## Surface energy and mean nearest-neighbour distance of films with (100) faces

For 15 films with (100) faces, the surface energy and mean nearest-neighbour distance given here were calculated with MEAM, using LAMMPS.

```
crystal        crystal structure    film  surface energy (J/m²)  mean nearest-neighbour distance (Å)
ZrAg(100)                 P4/nmm   8.6 Å                   1.99                                 2.86
Li2Mg(100)                  Cmcm   7.3 Å                   0.49                                 2.78
VPt3(100)                 I4/mmm   3.8 Å                   2.53                                 2.59
NiPt(100)                   C2/m   8.7 Å                   1.70                                 2.58
Cu2Pt(100)                  C2/m  15.8 Å                   1.94                                 2.56
Ni3Pd2(100)                 C2/m   3.7 Å                   1.67                                 2.53
NiPd(100)                   C2/m   4.3 Å                   1.47                                 2.53
CoCu(100)                   C2/m  12.3 Å                   1.41                                 2.48
Fe2CoNi3(100)                 C2   6.1 Å                   1.89                                 2.48
Ni5Pd(100)                  C2/m  11.3 Å                   1.90                                 2.47
Ni2Pd(100)                  Immm   4.0 Å                   1.76                                 2.47
CoNi6(100)                  C2/m  14.9 Å                   1.89                                 2.46
Ni3Cu4(100)                 C2/m   4.1 Å                   1.43                                 2.43
Al3CoNi2(100)               Cmmm   6.1 Å                   1.65                                 2.43
FeCo(100)                   Cmmm   4.2 Å                   2.48                                 2.40
```

At 2.86 Å, the mean nearest-neighbour distance of ZrAg(100) is the largest listed here. The smallest value, 2.40 Å, is that of FeCo(100). For the crystals listed, the surface energy and the mean nearest-neighbour distance appear to be unrelated in any clear way.